## Poisson's ratio, bulk modulus, maximum zone-centre phonon frequency without LO shift and elastic constant C33 for a set of crystals that contain bromine

For 10 crystals that contain bromine, the table gives the Poisson's ratio, bulk modulus, maximum zone-centre phonon frequency without LO shift and elastic constant C33 as calculated with PBEsol. The calculations were run in VASP 6.6.1.

```
crystal    structure  Poisson's ratio  bulk modulus (GPa)  max. phonon at Γ, no LO shift (cm⁻¹)  C33 (GPa)
CsKIBr          P4mm           0.2955                10.1                                  94.4       13.4
AgBr        wurtzite           0.4483                36.7                                 147.0       43.1
LaBr3         P6_3/m           0.2786                31.6                                 156.3       58.6
KSn2AsBr2      P-6m2           0.3176                32.1                                 160.7       62.1
CsTiTlBr6       P3m1           0.3447                 9.8                                 251.4       13.1
Rb2K2Br2O     I4/mmm           0.2836                16.4                                 260.9       31.4
Mg2PBr         P-6m2           0.3679                46.7                                 271.9      121.3
RbTiPBr2       P-6m2           0.3996                39.9                                 324.0       83.8
Ca2BrN          R-3m           0.2345                60.8                                 411.6      108.0
Pt2BrN         P-4m2           0.4340               138.4                                 700.5      261.2
```

There is a general tendency for the maximum zone-centre phonon frequency without LO shift and the elastic constant C33 to rise together, though not in every case. Compare CsTiTlBr6 and AgBr: the maximum zone-centre phonon frequency without LO shift is higher for CsTiTlBr6 (251.4 cm⁻¹, against 147.0 cm⁻¹), but the elastic constant C33 is lower (13.1 GPa, against 43.1 GPa). The 3 crystals that contain potassium have a mean maximum zone-centre phonon frequency without LO shift of 172.0 cm⁻¹, the others one of 323.2 cm⁻¹. The maximum zone-centre phonon frequency without LO shift ranges from 94.4 cm⁻¹ for CsKIBr to 700.5 cm⁻¹ for Pt2BrN.